Table of transverse speed of sound, band gap and shear modulus for crystals that contain titanium

This table collects calculated values of transverse speed of sound, band gap and shear modulus for 11 crystals that contain titanium. The calculations used r2SCAN+rVV10 as implemented in the unnamed plane-wave code.

| crystal | structure | transverse speed of sound (km/s) | band gap (eV) | shear modulus (GPa) |
|---|---|---|---|---|
| HfTiPb2O6 | P4mm | 2.50 | 2.8 | 57.2 |
| ZrTiSnPbO6 | R3m | 2.62 | 2.3 | 47.6 |
| TiSnPb2O6 | P4mm | 2.74 | 2.8 | 64.6 |
| ZrTiSn2O6 | R3m | 2.78 | 2.3 | 45.2 |
| Ba2TiPbO6 | P4mm | 3.34 | 1.5 | 81.5 |
| Ba2TiPbO6 | Fm-3m | 3.53 | 2.0 | 92.6 |
| TiCo | CsCl type | 3.69 | 0.0 | 91.2 |
| TiC | rock salt | 6.31 | 0.0 | 196.3 |
| Ti2CN | P4/mmm | 6.42 | 0.0 | 213.9 |
| Ti4CN3 | Pm-3m | 6.46 | 0.0 | 222.2 |
| Ti4C3N | Pm-3m | 6.48 | 0.0 | 212.4 |

At 6.48 km/s, the transverse speed of sound of Ti4C3N is the highest in the table. At the other end stands HfTiPb2O6, with 2.50 km/s. Where the transverse speed of sound is higher, the band gap is usually smaller. TiSnPb2O6 and ZrTiSnPbO6 form an exception. The transverse speed of sound of TiSnPb2O6 (2.74 km/s) is higher than that of ZrTiSnPbO6 (2.62 km/s). Even so, the band gap of TiSnPb2O6 (2.8 eV) is larger than that of ZrTiSnPbO6 (2.3 eV). For the 4 crystals that contain carbon, the mean transverse speed of sound is 6.42 km/s. It is 3.03 km/s for all other crystals.